This table lists the density and band gap of 13 crystals of space group P2_1/m that contain sulfur. The values were calculated with PBE in VASP.

| crystal | density (g/cm³) | band gap (eV) |
|---|---|---|
| Re2SbS2 | 9.843 | 0.000 |
| Co2SeS | 5.763 | 0.000 |
| Mo2SbS2 | 6.488 | 0.000 |
| NbMoS3 | 5.456 | 0.000 |
| Sn3S2 | 5.138 | 0.000 |
| SnPb2S3 | 6.560 | 0.325 |
| Pb2SeS | 7.641 | 0.460 |
| Zn2SeS | 4.302 | 0.478 |
| HfTiS4 | 5.159 | 0.621 |
| ZrHfS4 | 5.404 | 1.082 |
| In5S5Cl | 4.614 | 1.224 |
| Cs2Na2TeS | 3.606 | 2.047 |
| BaCSNCl | 3.159 | 4.141 |

Most crystals with a larger band gap show a lower density. This does not have to hold for every pair. The trend does not hold for Pb2SeS and NbMoS3. Pb2SeS has a band gap of 0.460 eV, while NbMoS3 has 0.000 eV. However, Pb2SeS has a density of 7.641 g/cm³, which is higher than the 5.456 g/cm³ of NbMoS3. The band gaps here come from PBE. Such band gaps are usually smaller than the measured ones.